Crystals with the Heusler structure and their transverse speed of sound and lattice parameter a

Below you'll find 6 crystals with the Heusler structure with their transverse speed of sound and lattice parameter a. These are calculated values. The method was PBE, run in GPAW.

```
crystal  transverse speed of sound (km/s)   a (Å)
NbAlRu2                             3.617  6.1823
ZrCdCu2                             2.464  6.4046
RuWGe2                              1.801  6.1863
LiIn2Pt                             1.737  6.6093
Li2TlPb                             1.205  7.0504
CsRbAu2                             0.975  8.5941
```

Lattice parameter a and transverse speed of sound mostly move in opposite directions. Where the lattice parameter a is larger, the transverse speed of sound is usually lower. Against this, ZrCdCu2 has a larger lattice parameter a than RuWGe2 (6.4046 Å against 6.1863 Å). Its transverse speed of sound, 2.464 km/s, is higher than that of RuWGe2, 1.801 km/s.

With 6.1823 Å and 6.1863 Å, NbAlRu2 and RuWGe2 are close in lattice parameter a. In transverse speed of sound they are not, at 3.617 km/s against 1.801 km/s. For transverse speed of sound, NbAlRu2 is at the top with 3.617 km/s. CsRbAu2 is at the bottom with 0.975 km/s.